Crystals that contain phosphorus: volume per atom, transverse speed of sound, bulk modulus and elastic constant C44

The table below gives volume per atom, transverse speed of sound, bulk modulus and elastic constant C44 for 12 crystals that contain phosphorus, all calculated with rev-vdW-DF2 using CP2K 2026.2. These calculations say nothing about whether every crystal listed here can actually be made, and some are known only on paper.

```
crystal           volume per atom (Å³)  transverse speed of sound (km/s)  bulk modulus (GPa)  C44 (GPa)
BP (zinc blende)                  11.7                               7.4                 163        186
BP (wurtzite)                     11.8                               7.4                 162        135
NbP (I4_1md)                      16.0                               4.1                 190        104
In2BP3 (I-4m2)                    20.8                               2.9                  78         41
AlP (wurtzite)                    20.8                               4.5                  83         38
Al3AsP2 (I-4m2)                   21.6                               4.0                  78         58
K2CuPCl6 (Fm-3m)                  23.6                               2.4                  38         17
In3AsP2 (I-4m2)                   27.4                               2.4                  56         36
Ag2PbPI (P3m1)                    27.4                               1.5                  39         16
KSnP (P6_3mc)                     30.2                               2.3                  28         17
K2Sn2SbP (P3m1)                   33.7                               2.0                  25         16
K2Pb2SbP (P3m1)                   35.6                               1.6                  21         14
```

On the whole, bulk modulus falls as volume per atom rises in this table, with some exceptions. One case against the trend: for In3AsP2 the volume per atom is 27.4 Å³ and the bulk modulus is 56 GPa, for K2CuPCl6 the volume per atom is 23.6 Å³ and the bulk modulus is 38 GPa. The larger volume per atom here comes with the higher bulk modulus. Averaged over the 4 crystals that contain potassium, the bulk modulus is 28 GPa, against 106 GPa for the rest.